For 6 silicon vacancies, we calculated maximum shift of a host atom and outward shift of the neighbours with MEAM as implemented in LAMMPS 22 Jul 2025, and the results are collected below.

```
crystal	crystal structure	defect	max. shift of a host atom (Å)	mean outward shift of neighbours (Å)
Si13C3	Pm	Si vacancy (site 4 of 13), cell of 31 atoms	0.086	0.014
Si3C	P3m1	Si vacancy (site 5 of 6), −0.5% biaxial strain in the (0001) plane, cell of 31 atoms	0.363	-0.188
Si7C	Amm2	Si vacancy (site 2 of 5), cell of 31 atoms	0.415	-0.248
Si5C	C2/m	Si vacancy (site 3 of 5), cell of 23 atoms	0.218	0.209
SiC	P6_3mc	Si vacancy (site 2 of 2), cell of 31 atoms	0.010	-0.002
Si4C	R3m	Si vacancy (site 8 of 8), cell of 29 atoms	0.442	-0.220
```

- The outward shift of the neighbours runs from -0.248 Å for the Si vacancy in Si7C up to 0.209 Å for the Si vacancy in Si5C.
- As a rule, crystals with a larger maximum shift of a host atom here have a smaller outward shift of the neighbours, though not every pair follows it.
- The tendency does not hold for the Si vacancy in Si5C and the Si vacancy in SiC. The maximum shift of a host atom is 0.218 Å for the Si vacancy in Si5C and 0.010 Å for the Si vacancy in SiC, while the outward shift of the neighbours is 0.209 Å and -0.002 Å respectively, so the outward shift of the neighbours of the Si vacancy in Si5C is larger.